For 8 films that contain strontium we give the work function and surface energy. All values were computed with r2SCAN using GPAW.

| crystal | crystal structure | film | work function (eV) | surface energy (J/m²) |
|---|---|---|---|---|
| SrCa3(111) | Cu3Au type | 12.9 Å | 3.0 | 0.46 |
| SrZrPI(11-20) | R3m | 6.1 Å | 2.4 | 0.61 |
| SrCaN(110) | P2/m | 12.6 Å | 2.2 | 0.61 |
| SrScSi4(100) | I-4m2 | 8.4 Å | 3.3 | 0.74 |
| SrAuSi3(100) | I4mm | 4.4 Å | 4.1 | 0.77 |
| SrAl4(100) | I4/mmm | 13.2 Å | 3.6 | 0.83 |
| SrCu2As2(100) | I4/mmm | 6.2 Å | 3.8 | 0.91 |
| SrSi2(001) | P4_132 | 8.1 Å | 3.6 | 0.93 |

Crystals with a larger work function mostly have a higher surface energy as well. Compare SrAuSi3(100) with SrSi2(001): the work function is 4.1 eV and 3.6 eV respectively, so SrAuSi3(100) has the larger work function, yet its surface energy is lower (0.77 J/m² against 0.93 J/m²). The work function ranges from 2.2 eV for SrCaN(110) to 4.1 eV for SrAuSi3(100). Averaged over the 3 crystals that contain silicon, the work function is 3.7 eV, against 3.0 eV for the rest.